**Mean nearest-neighbour distance and density of states near the Fermi level of crystals that contain iridium**

For 6 crystals that contain iridium, the mean nearest-neighbour distance and density of states near the Fermi level were computed at the PBEsol level with Quantum ESPRESSO 7.5. The results are collected in the table. No calculation is required for the mean atomic mass, which is determined by the formula.

| crystal | mean nearest-neighbour distance (Å) | mean atomic mass (u) | DOS within 0.2 eV of the Fermi level (states/eV per atom) |
|---|---|---|---|
| Li2IrOsO6 (R3) | 1.9096 | 49.2 | 0.432 |
| ScIrSi3 (I4mm) | 2.4335 | 64.3 | 0.322 |
| Al2Ir (P-62m) | 2.5692 | 82.1 | 0.242 |
| Li3Zr2Ir3B (R3m) | 2.2208 | 87.9 | 0.585 |
| Sc4Ga2PtIr (R-3m) | 2.8115 | 88.3 | 0.489 |
| ZrGa3Ir4 (Im-3m) | 2.6715 | 133.7 | 0.615 |

The mean nearest-neighbour distance ranges from 1.9096 Å for Li2IrOsO6 to 2.8115 Å for Sc4Ga2PtIr. Where the mean atomic mass is higher, the mean nearest-neighbour distance is, as a rule, larger too. An exception is formed by Li3Zr2Ir3B and ScIrSi3: the mean atomic mass of Li3Zr2Ir3B (87.9 u) is higher than that of ScIrSi3 (64.3 u), yet its mean nearest-neighbour distance (2.2208 Å) is smaller than that of ScIrSi3 (2.4335 Å).

Calculations of this kind do not show whether all of these crystals can be made. Some of them exist only on paper.